Maximum gap near the Fermi level and maximum atomic spin moment for a set of point defects in crystals that contain nitrogen

The table lists 10 point defects in crystals that contain nitrogen with their maximum gap near the Fermi level and maximum atomic spin moment. We calculate all values with LDA in CP2K. We take the structures as relaxed with PBEsol.

```
crystal   crystal structure                                                               defect  max. gap near the Fermi level (eV)  max. spin moment of an atom (μB)
Zr3Si3N8                 R3                           N vacancy (next to 3 Si), cell of 27 atoms                                1.13                              0.18
BN                        –                                    Zn-doped, sheet, cell of 32 atoms                                3.89                              0.22
YAl2N3               Cmc2_1                                                               25% Zn                                1.95                              0.26
ZnSiN2                 P3m1                                    Cu interstitial, cell of 37 atoms                                0.81                              0.30
GaN                wurtzite                                           Se-doped, cell of 36 atoms                                1.50                              0.46
Ge2SiN4                  Pm                                                              12.5% O                                1.60                              0.56
Ga2InN3               I-4m2  Ga vacancy, +2% biaxial strain in the (001) plane, cell of 29 atoms                                0.36                              0.70
Si5GeN8                  Pm                                            C-doped, cell of 28 atoms                                2.97                              0.70
Si3N4                P6_3/m                                                              6.25% C                                2.97                              0.70
Si3Ge3N8                 C2                           Ge vacancy (site 2 of 2), cell of 27 atoms                                2.26                              0.71
```

In this table the maximum gap near the Fermi level and the maximum atomic spin moment show no clear relation. The 3 crystals that contain germanium have a mean maximum atomic spin moment of 0.66 μB. The others have a mean of 0.40 μB.